Comparing electron affinity, mean nearest-neighbour distance and band gap in sheets that contain hafnium

The table below lists the electron affinity, mean nearest-neighbour distance and band gap of 7 sheets that contain hafnium. All values were calculated with r2SCAN+rVV10 in the unnamed plane-wave code.

| crystal | form | electron affinity (eV) | mean nearest-neighbour distance (Å) | band gap (eV) |
|---|---|---|---|---|
| Hf3SnSe2S6 | single layer | 6.258 | 2.57 | 0.3 |
| Hf4PtTeSeS8 | single layer | 4.969 | 2.52 | 0.3 |
| HfBrN | 2 layers | 3.867 | 2.33 | 2.5 |
| HfSn3S8 | 3 layers | 5.839 | 2.56 | 1.2 |
| HfS2 | 4 layers | 5.177 | 2.54 | 1.5 |
| HfSe2 | 4 layers | 5.049 | 2.67 | 0.8 |
| Hf4PtSe2S8 | single layer | 4.994 | 2.51 | 1.2 |

The crystal with the largest electron affinity is Hf3SnSe2S6 (6.258 eV), and the one with the smallest electron affinity is HfBrN (3.867 eV). Comparing any two crystals in the table, the one with the larger electron affinity will usually have the larger mean nearest-neighbour distance too. This is a general pattern rather than a rule without exceptions. HfSn3S8 does not follow this pattern. Its electron affinity of 5.839 eV is larger than the 5.049 eV of HfSe2, yet its mean nearest-neighbour distance, 2.56 Å, is smaller than that of HfSe2 (2.67 Å).